This table holds the mean nearest-neighbour distance, transverse speed of sound and Young's modulus of 9 crystals of three elements. All values were computed in MACE 0.3.16 at the MACE-MPA-0+D3(BJ) level.

| crystal | mean nearest-neighbour distance (Å) | transverse speed of sound (km/s) | Young's modulus (GPa) |
|---|---|---|---|
| AlGa3O6 (Cm) | 1.8637 | 3.817 | 200 |
| InAlN2 (P3m1) | 1.9480 | 3.728 | 197 |
| Zn2BrN (Pnma) | 2.0668 | 1.991 | 55 |
| Hg3SeS2 (C2) | 2.4455 | 1.277 | 35 |
| Al2CdTe4 (spinel) | 2.7907 | 1.718 | 45 |
| Ca2PtO4 (Pbam) | 2.1325 | 2.917 | 144 |
| Ga2SbAs (Pmc2_1) | 2.5135 | 2.376 | 79 |
| HfSnO4 (Pmn2_1) | 2.0795 | 3.427 | 244 |
| Si3Ge3N8 (R3) | 1.7689 | 5.050 | 303 |

- Of the crystals in the table, Si3Ge3N8 has the highest transverse speed of sound, 5.050 km/s, and Hg3SeS2 the lowest, 1.277 km/s.
- Crystals with a higher Young's modulus mostly have a higher transverse speed of sound as well, though not in every case.
- One case against the tendency: HfSnO4 has a Young's modulus of 244 GPa and AlGa3O6 one of 200 GPa, but the transverse speed of sound of HfSnO4 (3.427 km/s) is lower than that of AlGa3O6 (3.817 km/s).